Calculated mean nearest-neighbour distance, band gap and density for crystals of space group Cm

The table lists mean nearest-neighbour distance, band gap and density for 7 crystals of space group Cm. All values were calculated with WC in SIESTA.

| crystal | mean nearest-neighbour distance (Å) | band gap (eV) | density (g/cm³) |
|---|---|---|---|
| Al4In2As3N3 | 2.09 | 0.00 | 4.73 |
| Ga2In2SbAsP2 | 2.49 | 0.00 | 5.01 |
| Zr2HfNbO8 | 2.05 | 0.00 | 5.80 |
| Ga6Sb5As | 2.60 | 0.00 | 5.43 |
| AlNiCu3 | 2.51 | 0.00 | 7.73 |
| GaAlN2 | 1.91 | 3.03 | 4.69 |
| Al3GaO6 | 1.81 | 3.62 | 4.16 |

Where the mean nearest-neighbour distance is larger, the band gap is mostly smaller. The mean nearest-neighbour distance ranges from 1.81 Å for Al3GaO6 to 2.60 Å for Ga6Sb5As. Some of these crystals exist only on paper. Calculations of this kind do not show which ones can be made.